# Calculated Poisson's ratio, mean nearest-neighbour distance and estimated Vickers hardness for crystals that contain tin

Using UPET at the PET-OMAD-S level, we calculated the Poisson's ratio, mean nearest-neighbour distance and estimated Vickers hardness of 6 crystals that contain tin. The values are listed below.

```
crystal   structure  Poisson's ratio  mean nearest-neighbour distance (Å)  estimated Vickers hardness (GPa)
SiSn8C         Imm2           0.3583                                 2.60                               2.5
Si3GeSn2       P3m1           0.2971                                 2.48                               4.3
SnC3          P-4m2           0.2514                                 1.79                              18.0
Si8GeSn3         C2           0.2806                                 2.44                               5.4
Si2Ge3Sn       P3m1           0.2850                                 2.45                               4.9
Ge11Sn           Cm           0.2524                                 2.47                               5.3
```

Crystals with a higher estimated Vickers hardness tend to have a smaller mean nearest-neighbour distance, although the trend is not perfect. Compare Ge11Sn with Si2Ge3Sn: Ge11Sn has the higher estimated Vickers hardness (5.3 GPa against 4.9 GPa) but the larger mean nearest-neighbour distance (2.47 Å against 2.45 Å). At the top of the range for mean nearest-neighbour distance is SiSn8C, with 2.60 Å. At the bottom is SnC3, with 1.79 Å.